Below are band gap and volume per atom of 8 crystals of three elements, all computed with PBE+D3(BJ) using the unnamed code.

```
crystal                     band gap (eV)  volume per atom (Å³)
Sn8TeSe7 (Pm)                         1.0                  28.8
CsSnBr3 (cubic perovskite)            0.4                  39.3
GeSb4Te7 (P-3m1)                      0.1                  30.6
MgBe2S4 (P-3m1)                       0.0                  15.5
ZnW2Br4 (P-3m1)                       0.0                  21.2
PCS4 (F-43m)                          0.0                  22.1
Sr2Si4Bi (P4/mmm)                     0.0                  26.8
YPt2S4 (P-3m1)                        0.0                  18.5
```

Where the volume per atom is larger, the band gap is usually larger too. Compared with Sn8TeSe7, CsSnBr3 has a larger volume per atom (39.3 Å³, 28.8 Å³) and still a smaller band gap (0.4 eV, 1.0 eV).